**Crystals of space group P6_3: lattice parameter c, minimum optical phonon frequency and density**

Calculated values of lattice parameter c, minimum optical phonon frequency and density are given below for 6 crystals of space group P6_3. All were obtained with SevenNet-l3i5 using SevenNet.

```
crystal   c (Å)  min. optical phonon at Γ (cm⁻¹)  density (g/cm³)
RbAlSiO4   8.90                             63.7            3.097
NaAlSiO4   8.90                            -60.1            2.337
CsAlSiO4   8.92                             63.8            3.600
AlTlSiO4   8.92                             32.8            4.903
KGaSiO4    9.01                            -31.6            3.089
KScSiO4    9.39                             25.7            2.385
```

The density is mostly higher where the minimum optical phonon frequency is higher. This tendency is not followed by RbAlSiO4 and AlTlSiO4. Although RbAlSiO4 has the higher minimum optical phonon frequency (63.7 cm⁻¹ against 32.8 cm⁻¹), its density is lower (3.097 g/cm³ against 4.903 g/cm³). Among the crystals listed, CsAlSiO4 has the highest minimum optical phonon frequency, at 63.8 cm⁻¹, and NaAlSiO4 the lowest, at -60.1 cm⁻¹. Negative numbers in the phonon frequency table are to be understood as imaginary frequencies, which mark the structure as unstable in this form. It cannot be concluded from calculations of this kind that all of these crystals can be made. Some exist only on paper.